## Tabulated change in volume per atom and distance to the site's neighbours for point defects in crystals that contain niobium

The table that follows gives calculated values of change in volume per atom and distance to the site's neighbours for 14 point defects in crystals that contain niobium. All calculations were run in UPET 0.3.1 with PET-OMat-S.

| crystal | crystal structure | defect | change in volume (%) | mean distance to neighbours (Å) |
|---|---|---|---|---|
| TiNbB4 | P6/mmm | P-doped, cell of 24 atoms | 3.7 | 1.91 |
| TaNbN2 | Pmc2_1 | 12.5% Ti | -0.1 | 2.01 |
| TiNb2Mo2N5 | P3m1 | 16.7% V | -1.0 | 2.14 |
| Nb3Ga3N8 | P-6 | Cd-doped, cell of 28 atoms | 2.8 | 2.20 |
| TiNbN2 | Pmm2 | 6.25% C | 0.4 | 2.22 |
| Ta3Nb5N8 | P3m1 | 4.17% C | 0.2 | 2.24 |
| TaNb2N3 | R32 | B-doped, −1% biaxial strain in the (0001) plane, cell of 24 atoms | 0.4 | 2.24 |
| ZrNb2CN2 | Immm | Hf-doped, cell of 30 atoms | -0.2 | 2.25 |
| ZrNbN2 | Pmma | 25% O | 0.7 | 2.32 |
| Nb3B4 | Immm | 16.7% Cr, −2% biaxial strain in the (001) plane | -1.5 | 2.41 |
| TaNbC2 | P-6m2 | 6.25% P, +1.5% biaxial strain in the (0001) plane | 1.4 | 2.43 |
| Ta3Nb3CN5 | P4mm | 5% Se | 4.1 | 2.59 |
| TiNbCo4 | F-43m | W-doped, cell of 24 atoms | -0.7 | 2.77 |
| Ti7Nb3Si6 | P-62m | Zr-doped, cell of 32 atoms | 1.0 | 3.06 |

Across these crystals, distance to the site's neighbours and change in volume per atom appear to vary independently of one another.